The table below lists the density of states near the Fermi level, net spin moment per atom and degree of spin polarisation near the Fermi level of 15 crystals of space group Cmmm, which I calculated with r2SCAN in VASP. The structures were not relaxed in these runs, as that had already been done with PBE.

| crystal | DOS within 0.2 eV of the Fermi level (states/eV per atom) | net moment per atom (μB) | degree of spin polarisation (%) |
|---|---|---|---|
| CoRu | 0.99 | 1.6 | 29.80 |
| Co3Rh | 0.83 | 1.7 | 59.07 |
| Fe3Co2Ni | 0.83 | 2.2 | 67.50 |
| FeCo2Ni | 0.78 | 1.8 | 68.37 |
| Fe4PdPt3 | 0.63 | 1.8 | 54.44 |
| MnRuO4 | 0.62 | 0.7 | 14.15 |
| CdFe4PbB4 | 0.61 | 0.7 | 42.98 |
| CoAg | 0.61 | 1.0 | 57.99 |
| FeCo | 0.50 | 2.3 | 48.96 |
| TiTaO4 | 0.47 | 0.1 | 74.75 |
| NbRuO4 | 0.36 | 0.2 | 68.52 |
| VCrO4 | 0.33 | 0.5 | 100.00 |
| TaVO4 | 0.33 | 0.3 | 99.76 |
| VMnO4 | 0.27 | 0.7 | 99.96 |
| GaFe2B2 | 0.20 | 0.6 | 12.81 |

Of all the crystals in the table, CoRu came out with the highest density of states near the Fermi level, 0.99 states/eV per atom, while GaFe2B2 came out with the lowest density of states near the Fermi level, 0.20 states/eV per atom. Crystals with a larger net spin moment per atom mostly had a higher density of states near the Fermi level as well.

FeCo and CoRu did not fit this. The net spin moment per atom of FeCo was larger (2.3 μB against 1.6 μB), but its density of states near the Fermi level was lower, 0.50 states/eV per atom against 0.99 states/eV per atom. For the 6 crystals that contain cobalt, the density of states near the Fermi level averaged 0.76 states/eV per atom, compared with 0.42 states/eV per atom for the remaining ones.